For 6 point defects in crystals that contain nitrogen, the maximum atomic spin moment and gap between filled and empty levels listed here come from calculations with DD-RSH-CAM, carried out in VASP 6.6.1. The structures themselves were not optimized in this step but had already been relaxed with r2SCAN.

<table>
<tr><th>crystal</th><th>crystal structure</th><th>defect</th><th>max. spin moment of an atom (μB)</th><th>gap between filled and empty levels (eV)</th></tr>
<tr><td>Hf3N4</td><td>I-43d</td><td>Cr-doped, cell of 28 atoms</td><td>2.8</td><td>0.35</td></tr>
<tr><td>MnCN2</td><td>R-3m</td><td>P-doped, cell of 32 atoms</td><td>4.6</td><td>3.30</td></tr>
<tr><td>Si3Ge3N8</td><td>R3</td><td>Bi-doped, cell of 28 atoms</td><td>0.3</td><td>1.73</td></tr>
<tr><td>AlN</td><td>zinc blende</td><td>12.5% Co</td><td>2.5</td><td>0.00</td></tr>
<tr><td>Si2N2O</td><td>Cmc2_1</td><td>V-doped, cell of 40 atoms</td><td>1.0</td><td>5.94</td></tr>
<tr><td>CuCSN</td><td>R3m</td><td>Mn-doped, cell of 32 atoms</td><td>4.4</td><td>0.00</td></tr>
</table>

The maximum atomic spin moment spans a range from 0.3 μB for Bi-doped Si3Ge3N8 up to 4.6 μB for P-doped MnCN2. Comparing the maximum atomic spin moment with the gap between filled and empty levels reveals no obvious pattern among these crystals.